**Table of distance to the site's neighbours and change in volume per atom for point defects in crystals that contain ruthenium**

For 17 point defects in crystals that contain ruthenium, the table gives the distance to the site's neighbours and change in volume per atom as calculated with r2SCAN using VASP.

```
crystal       crystal structure                      defect  mean distance to neighbours (Å)  change in volume (%)
ThRu2Ge2                 I4/mmm  Bi-doped, cell of 25 atoms                            2.676                  2.78
RuWO4                      Cmmm                     12.5% P                            2.243                 10.27
Zr4Ru2N                   Fd-3m  Hf-doped, cell of 28 atoms                            2.693                 −0.23
ZrRuP                      Pnma                      25% Hf                            2.847                 −0.65
AlCuRu             half-Heusler  Cd-doped, cell of 24 atoms                            2.503                  1.59
Ba2HfRuO6                P4/mmm                     16.7% F                            2.101                  2.84
LaRu3B2                  P6/mmm                       25% Y                            3.159                 −0.84
AlRu2Mo                 Heusler  Ga-doped, cell of 32 atoms                            2.640                  0.08
TiRu5W4                  P4/mmm                      25% Ta                            2.817                  1.27
RuS2                       Pa-3  Br-doped, cell of 24 atoms                            2.483                  2.02
Al2CoRu                    R-3m  Pd-doped, cell of 32 atoms                            2.722                  1.20
NiRuSi2                    P2_1                      25% Ir                            2.650                  0.36
RuO2                     rutile                      25% Cd                            2.197                  7.07
IrRu                       R-3m  In-doped, cell of 32 atoms                            2.776                  1.22
Al6Ni3PtRu2              P4/mmm                    16.7% Ge                            2.802                  1.46
Ru4Si3Ge                     R3  In-doped, cell of 32 atoms                            2.797                  1.52
Ti3Ta3Cu2Ru4              P-3m1                    16.7% Sc                            2.908                  1.05
```

Crystals with a larger change in volume per atom tend to have a smaller distance to the site's neighbours, though not in every case. Al6Ni3PtRu2 with 16.7% Ge has a larger change in volume per atom than Ga-doped AlRu2Mo (1.46 % against 0.08 %). Its distance to the site's neighbours, at 2.802 Å, is nevertheless larger than the 2.640 Å of Ga-doped AlRu2Mo. The change in volume per atom ranges from −0.84 % for LaRu3B2 with 25% Y to 10.27 % for RuWO4 with 12.5% P.